Table of surface energy, band gap and electron affinity for films that contain zirconium

For 13 films that contain zirconium, the surface energy, band gap and electron affinity were calculated with LDA, using VASP, and are collected in the following table.

```
crystal           crystal structure    film  surface energy (J/m²)  band gap (eV)  electron affinity (eV)
Zr2HfS6(11-20)                P-3m1   9.3 Å                   0.32           0.41                     5.0
Zr2TeSO2(100)                  P2_1   5.8 Å                   1.00           0.91                     4.3
ZrSnS4(110)                    Imma  10.2 Å                   0.47           1.10                     5.3
Zr2SN2(11-20)              P6_3/mmc   5.4 Å                   1.78           1.34                     5.1
ZrTi3O8(100)                   Cmmm   9.7 Å                   1.14           1.53                     6.1
ZrSO(001)                     P2_13   8.5 Å                   1.71           1.91                     3.1
Li2ZrMoO6(11-20)                R-3   7.6 Å                   1.34           1.96                     5.1
ZrSi3O8(010)                   Cmmm   9.4 Å                   1.38           2.20                     4.7
ZrTiO4(100)                   I-4m2   7.7 Å                   0.87           2.97                     4.1
ZrO2(110)                  I4_1/amd   7.0 Å                   1.93           3.28                     2.9
ZrHfO4(110)                  I4_1/a   3.5 Å                   1.21           3.59                     2.7
CaZrO3(11-20)                  P3m1   3.5 Å                   1.19           3.66                     2.2
ZrSiO4(110)                I4_1/amd   9.3 Å                   1.53           4.31                     3.8
```

The electron affinity and the band gap broadly run in opposite directions: the crystals with a larger electron affinity mostly have a smaller band gap. An exception is seen with ZrTi3O8(100) and Zr2HfS6(11-20): ZrTi3O8(100) has the larger electron affinity (6.1 eV against 5.0 eV), yet its band gap (1.53 eV) is larger than that of Zr2HfS6(11-20) (0.41 eV).